**Computed formation energies for a set of crystals of space group Cm**

Calculations with SevenNet-l3i5 in SevenNet 0.13.0 give the formation energies of the 14 crystals of space group Cm listed below. No calculation enters the mean atomic mass, which is fixed by the formula of each crystal.

```
crystal,formation energy (eV/atom),mean atomic mass (u)
ZrTi3O8,-3.097,30.2
ScGa3O6,-2.265,35.0
AlGaIn2O6,-1.995,42.2
In2SiSnO7,-1.862,44.4
Zn2CdO3,-1.261,48.5
Zn4CdSnO6,-1.241,49.1
Rb6AlInO6,-1.632,53.6
ScIn3N4,-0.363,55.7
AlGa4SbAs2P2,-0.350,63.9
Hf2Sn2S5O3,-1.397,66.9
Nb2WCN2,-0.586,68.3
TaNb2P2C,-0.638,73.5
BaAg2GeSe3S,-0.740,86.8
FeCo2Pt,-0.075,92.2
```

FeCo2Pt has the highest formation energy in the table, −0.075 eV/atom, and ZrTi3O8 has the lowest, at −3.097 eV/atom. In general, the mean atomic mass is higher where the formation energy is higher, though not in every case.

The tendency does not hold for AlGa4SbAs2P2 and BaAg2GeSe3S. The formation energy of AlGa4SbAs2P2 is higher (−0.350 eV/atom against −0.740 eV/atom), but its mean atomic mass is lower (63.9 u against 86.8 u). The trend also fails for Zn2CdO3 relative to Rb6AlInO6. Although its formation energy is higher (−1.261 eV/atom versus −1.632 eV/atom), Zn2CdO3 has a mean atomic mass of 48.5 u, which is lower than the 53.6 u of Rb6AlInO6. Averaged over the 8 crystals that contain oxygen, the formation energy is −1.844 eV/atom. For the remaining crystals it is −0.459 eV/atom. These results say nothing about whether each crystal can be made, and some of the crystals exist only on paper.